# Log entry: densities of states near the Fermi level of crystals that contain oxygen

This entry collects densities of states near the Fermi level of 13 crystals that contain oxygen. We calculated everything with LDA, using Quantum ESPRESSO. All geometries had been relaxed with PBEsol before this step. Mean atomic mass is worked out from the formula, not computed in the runs.

```
crystal    structure  DOS within 0.2 eV of the Fermi level (states/eV per atom)  mean atomic mass (u)
Sr2MoO4       I4/mmm                                                      0.355                  47.9
La2MoN2O2      P-6m2                                                      0.468                  62.0
TiCrO3           R-3                                                      0.373                  29.6
PtO2          rutile                                                      0.491                  75.7
IrWO5           I4mm                                                      0.657                  65.2
Ti6O           P-31m                                                      0.766                  43.3
RuBiO3           R3c                                                      0.625                  71.6
BaZrFe2O6     P4/mmm                                                      0.533                  43.6
VAu4O4         I-42m                                                      0.360                 100.3
PtO2        P4_2/mnm                                                      0.504                  75.7
LiTiO2          R-3m                                                      0.397                  21.7
BaTi3O6       P4/mmm                                                      0.564                  37.7
OsTcO6        P4/mmm                                                      0.287                  47.9
```

Of all crystals in the table, Ti6O has the highest density of states near the Fermi level (0.766 states/eV per atom) and OsTcO6 the lowest density of states near the Fermi level (0.287 states/eV per atom). Knowing the density of states near the Fermi level here doesn't tell you much about the mean atomic mass. The density of states near the Fermi level of Sr2MoO4 (0.355 states/eV per atom) is almost that of VAu4O4 (0.360 states/eV per atom), while the mean atomic mass is 47.9 u for Sr2MoO4 and 100.3 u for VAu4O4.